### Minimum direct gaps across crystals of three elements

Below you'll find minimum direct gaps for 9 crystals of three elements. These are calculated values. I used VASP with PBEsol+D3(BJ). Before these runs, the structures were relaxed with a different method, PBE+D3(BJ). I didn't calculate the mean atomic mass. It's taken from the formula of each crystal.

| crystal | structure | mean atomic mass (u) | minimum direct gap (eV) |
|---|---|---|---|
| MgB2H8 | P-3m1 | 5 | 4.58 |
| AlB5N6 | P-62m | 14 | 2.75 |
| AlOF | Pmmn | 21 | 5.47 |
| MgB2Cl8 | P-3m1 | 30 | 3.48 |
| CdSnO2 | P4/nmm | 66 | 1.29 |
| Ga3Se2S | Cm | 67 | 0.88 |
| Ga4TeSe3 | P3m1 | 80 | 0.34 |
| Sn4Se5S3 | Cm | 80 | 0.68 |
| InBiSe3 | R3m | 112 | 0.75 |

There is a rough inverse trend. A larger minimum direct gap mostly comes with a lower mean atomic mass. The trend breaks for InBiSe3 and Ga4TeSe3. Their minimum direct gaps are 0.75 eV and 0.34 eV, their mean atomic masses 112 u and 80 u. So InBiSe3 has the larger minimum direct gap but a higher mean atomic mass.